The table lists the minimum direct gaps of 10 crystals that contain barium, calculated with HSE06 in Quantum ESPRESSO 7.5. Before the calculations reported here, each structure was relaxed using PBEsol. Unlike the other columns, the mean atomic mass requires no calculation beyond the formula.

\begin{tabular}{lrrr}
\hline
crystal & structure & minimum direct gap (eV) & mean atomic mass (u) \\
\hline
BaCaFeH6 & F-43m & 3.27 & 27 \\
BaCaTi2O6 & Imm2 & 3.80 & 37 \\
BaH2 & P6\_3/mmc & 3.64 & 46 \\
BaTiO3 & Amm2 & 4.01 & 47 \\
Ba2CaWO6 & Fm-3m & 3.92 & 59 \\
Ba2HfTiO6 & P4/mmm & 3.86 & 60 \\
BaCl2 & Pnma & 6.27 & 69 \\
BaO & NiAs type & 3.79 & 77 \\
BaO & rock salt & 3.19 & 77 \\
BaO & P6\_3/mmc & 3.43 & 77 \\
\hline
\end{tabular}

Extremes of minimum direct gap: maximum 6.27 eV (BaCl2), minimum 3.19 eV (BaO (rock salt)). No trend linking minimum direct gap to mean atomic mass is evident in the data.